Below are the band gaps for 9 crystals that contain silicon, calculated with GLLB-SC as implemented in GPAW 26.7.0. Before these calculations, all structures had been relaxed with PBEsol. Unlike the other columns, the mean atomic mass is simply worked out from the formula.

```
crystal     structure  band gap (eV)  mean atomic mass (u)
Si10GeSn           Pm            0.5                 39.35
Si5Ge              Pm            0.8                 35.51
Zr3Si2GeN8         Pm            3.3                 36.75
HfSiGeN4           Cm            3.5                 47.89
Si5CN8            I-4            4.3                 18.89
Zr3Si3N8           R3            4.6                 33.57
SiS2            I-42d            5.1                 30.74
SiGeO4           Cmmm            5.4                 27.45
Si2SnO6          C222            6.4                 30.10
```

Si2SnO6 has the largest band gap in the table at 6.4 eV, while Si10GeSn has the smallest at 0.5 eV. On the whole, a larger band gap goes along with a lower mean atomic mass in this set. This does not hold for HfSiGeN4 and Si5Ge: the band gap of HfSiGeN4 is larger (3.5 eV compared with 0.8 eV), but its mean atomic mass is higher, 47.89 u against 35.51 u. Averaged over the 5 entries that contain germanium, the band gap is 2.7 eV, while the remaining crystals average 5.1 eV.